**Crystals that contain zinc: elastic constant C11, bulk modulus and transverse speed of sound**

The calculations cover 18 crystals that contain zinc. They were run with PET-MAD-S 1.6 in UPET. The table collects the resulting elastic constant C11, bulk modulus and transverse speed of sound. The calculations treat all these crystals alike. They do not reveal whether each can be made. Some exist only on paper.

```
crystal	structure	C11 (GPa)	bulk modulus (GPa)	transverse speed of sound (km/s)
ZnSn2Te3	P-3m1	59.23	43	1.5
HgZnTe2	P6_3mc	64.89	43	1.6
Zn4Te3Se	I-42m	71.14	50	2.1
ZnCdPb2As4	I-4	71.81	52	1.9
Zn6Sb3As	R-3m	72.78	56	1.6
ZnCd2Se3	I-4m2	81.83	52	1.9
ZnCu2GeSe4	I-4	84.06	62	2.2
MgZnCd2S4	P3m1	86.69	62	2.2
CdZnS2	R3m	96.38	65	2.2
Zn2Si	antifluorite	97.34	73	2.2
ScZn3B	Pm-3m	98.50	91	1.1
CsZnF3	cubic perovskite	107.05	76	2.5
ZnPbP2	P-4m2	115.21	64	2.4
Y3ZnN	Pm-3m	151.54	77	3.2
Sc4Zn2CuIr	R-3m	155.22	90	2.6
Zn4WO7	F-43m	177.77	154	2.4
ZnIn2O4	spinel	215.98	154	3.0
ZnIrRuSn	P4mm	296.75	192	2.6
```

The highest transverse speed of sound in the table is that of Y3ZnN. The lowest is that of ScZn3B. Crystals with a higher elastic constant C11 mostly have a higher transverse speed of sound as well. This is a tendency, not a strict rule. One exception is ScZn3B against Zn4Te3Se. ScZn3B has the higher elastic constant C11 (98.50 GPa against 71.14 GPa). Yet its transverse speed of sound is lower: 1.1 km/s against 2.1 km/s. Compare Zn2Si with ScZn3B. The elastic constant C11 is almost equal, 97.34 GPa against 98.50 GPa. The transverse speed of sound, however, is 2.2 km/s against 1.1 km/s.